For 12 crystals that contain sulfur, the Poisson's ratio and shear modulus were calculated with PET-OMat-S+D3(BJ), using UPET 0.3.1, and the results are collected in the following table.

| crystal | Poisson's ratio | shear modulus (GPa) |
|---|---|---|
| ScSbTe2S (R3m) | 0.244 | 24.35 |
| SiTeS (Ima2) | 0.243 | 8.77 |
| Sb2TeSeS (Pm) | 0.281 | 18.37 |
| Cd4TeSeS2 (Cm) | 0.376 | 13.50 |
| WMoTe2S2 (P-6m2) | 0.233 | 38.90 |
| Ge3SnS8 (I-42m) | 0.291 | 17.04 |
| AlGa2InS6 (R3) | 0.348 | 29.72 |
| LiGeBS4 (I-4) | 0.286 | 23.07 |
| TaCu3SeS3 (R3m) | 0.254 | 26.74 |
| InBi3S6 (R-3m) | 0.320 | 14.75 |
| BaS (rock salt) | 0.257 | 25.09 |
| Y2ZnS4 (spinel) | 0.328 | 27.62 |

The Poisson's ratio does not follow the shear modulus in any evident way here. The shear modulus is highest for WMoTe2S2, at 38.90 GPa, and lowest for SiTeS, at 8.77 GPa.